Table of lattice parameter a and density for crystals of space group Pmmn that contain oxygen

The table below contains 8 crystals of space group Pmmn that contain oxygen, together with their lattice parameter a and density as calculated in MACE with MACE-MPA-0+D3(BJ). Unlike the other columns, the mean atomic mass is not calculated but taken from the formula.

| crystal | a (Å) | mean atomic mass (u) | density (g/cm³) |
|---|---|---|---|
| CsRbO2 | 4.3428 | 62.6 | 4.2 |
| Ta2O5 | 3.8775 | 63.1 | 7.5 |
| Nb2O5 | 3.8559 | 38.0 | 4.4 |
| V2O5 | 3.6290 | 26.0 | 3.3 |
| ZrHfO4 | 3.6051 | 55.6 | 8.2 |
| AlClO | 3.1569 | 26.1 | 2.8 |
| AlHO2 | 2.9097 | 15.0 | 3.0 |
| NaCoO2 | 2.8311 | 28.5 | 4.6 |

Among these crystals, the lattice parameter a of CsRbO2 is the largest, at 4.3428 Å. That of NaCoO2 is the smallest, at 2.8311 Å. Crystals with a larger lattice parameter a tend to have a higher mean atomic mass as well. An exception is found in V2O5 and NaCoO2: although the lattice parameter a of V2O5 is larger (3.6290 Å against 2.8311 Å), its mean atomic mass is lower than that of NaCoO2 (26.0 u against 28.5 u). For Ta2O5 and Nb2O5, the lattice parameter a is nearly equal (3.8775 Å and 3.8559 Å), while the mean atomic mass differs markedly (63.1 u and 38.0 u). For V2O5 3.6290 Å, Nb2O5 3.8559 Å, Ta2O5 3.8775 Å, where one element is replaced by the next one down its group, the lattice parameter a increases at each step.